Table of calculated minimum direct gap, lattice parameter b, lattice parameter c and mean nearest-neighbour distance for crystals of space group Ibam

The table lists the calculated minimum direct gap, lattice parameter b, lattice parameter c and mean nearest-neighbour distance of 7 crystals of space group Ibam. All values were obtained with PBE+D3 in VASP.

```
crystal  minimum direct gap (eV)    b (Å)  c (Å)  mean nearest-neighbour distance (Å)
BeCl2                       6.81   9.9649  5.218                                 2.03
SiSe2                       1.93  10.0539  5.870                                 2.30
Sr2ZnP2                     1.04  12.3967  6.160                                 2.72
GeSe2                       1.02   9.5137  6.182                                 2.40
Sr2CdP2                     1.01  12.2123  6.220                                 2.82
Sr2HgP2                     0.52  12.2511  6.294                                 2.84
SnSe2                       1.49   9.6989  6.671                                 2.58
```

The mean nearest-neighbour distances and minimum direct gaps in the table are broadly anticorrelated: crystals with a larger mean nearest-neighbour distance mostly show a smaller minimum direct gap. Counter to this tendency, the minimum direct gap of Sr2ZnP2 (1.04 eV) is larger than that of GeSe2 (1.02 eV), even though the mean nearest-neighbour distance of Sr2ZnP2 is larger (2.72 Å vs 2.40 Å). The 3 crystals that contain phosphorus have a mean minimum direct gap of 0.86 eV, whereas the mean for the remaining crystals is 2.81 eV.